Calculated band gaps for crystals that contain indium

For 8 crystals that contain indium we calculated the band gaps with revPBE+SOC in GPAW 26.7.0, and the results are gathered in the table below. These calculations start from structures that had already been relaxed with PBEsol. Unlike the other columns, the mean atomic mass comes straight from the formula rather than from the calculations.

```json
[
  {"crystal": "InBO3", "structure": "R-3c", "band gap (eV)": 3.0, "mean atomic mass (u)": 34.73},
  {"crystal": "K2AlInTe4", "structure": "I-42m", "band gap (eV)": 1.2, "mean atomic mass (u)": 91.30},
  {"crystal": "InBSb2", "structure": "P3m1", "band gap (eV)": 0.0, "mean atomic mass (u)": 92.29},
  {"crystal": "AlGaInP3", "structure": "Pmm2", "band gap (eV)": 1.4, "mean atomic mass (u)": 50.74},
  {"crystal": "Li2InPTe", "structure": "P4/mmm", "band gap (eV)": 0.0, "mean atomic mass (u)": 57.45},
  {"crystal": "AlGaInAs3", "structure": "Pmm2", "band gap (eV)": 0.5, "mean atomic mass (u)": 72.72},
  {"crystal": "In4SbAs2P", "structure": "P3m1", "band gap (eV)": 0.0, "mean atomic mass (u)": 95.23},
  {"crystal": "GaInAgPt", "structure": "F-43m", "band gap (eV)": 0.0, "mean atomic mass (u)": 121.87}
]
```

As a rule of thumb for this table, a larger band gap goes along with a lower mean atomic mass, though not in every case. One exception to this is K2AlInTe4, which has a larger band gap than Li2InPTe (1.2 eV against 0.0 eV), yet its mean atomic mass of 91.30 u is higher than the 57.45 u of Li2InPTe.